## Calculated effective electron mass, effective hole mass and band gap of crystals of space group P3m1

In the following table, 9 crystals of space group P3m1 are compared by their effective electron mass, effective hole mass and band gap, each value calculated with PW91 in ABINIT. The crystal structures had been relaxed beforehand with PBEsol.

```
crystal,electron mass (mₑ),hole mass (mₑ),band gap (eV)
Mg2ZnCdSe4,0.132,0.40,1.3
ScGaInN3,0.375,0.68,1.6
Mg2ZnCdTe4,0.125,0.32,1.2
GaAl3N4,0.277,0.72,3.4
ScAlInN3,0.543,0.72,1.7
Mg2ZnCdS4,0.207,0.59,2.0
GaAl3As4,0.099,0.21,1.1
Si5SnC6,0.417,0.62,0.7
Al3GaSb4,0.065,0.14,0.4
```

In most cases, a crystal with a larger band gap also has a larger effective hole mass. An exception to the tendency is found in Mg2ZnCdSe4 and Si5SnC6, where the band gap is larger for Mg2ZnCdSe4 (1.3 eV versus 0.7 eV) while the effective hole mass of Mg2ZnCdSe4 is smaller (0.40 mₑ versus 0.62 mₑ).